## Calculated volume per atom and density for crystals of space group Imm2

Here are 9 crystals of space group Imm2 with their volume per atom and density. The values come from LDA calculations run in SIESTA.

```
crystal	volume per atom (Å³)	density (g/cm³)
In3SbAs2	29.76	5.7
Cu2SnTe3	27.53	6.3
In3As2P	26.89	5.4
Mo2Te3Se	23.37	7.7
SiGe9	22.51	5.0
Si5Sn	21.95	3.3
Zn3SeS2	19.98	4.7
Mo3SnS8	18.07	5.1
NbMo	16.07	9.8
```

I don't see any clear relation between density and volume per atom in this table. For reference: density equals mean atomic mass over volume per atom. Taking u and Å³ and multiplying by 1.6605 converts the result to g/cm³. Averaged over the 3 crystals that contain molybdenum, the volume per atom is 19.17 Å³. For the rest it is 24.77 Å³. In3SbAs2 has the largest volume per atom in the table at 29.76 Å³, and NbMo the smallest at 16.07 Å³.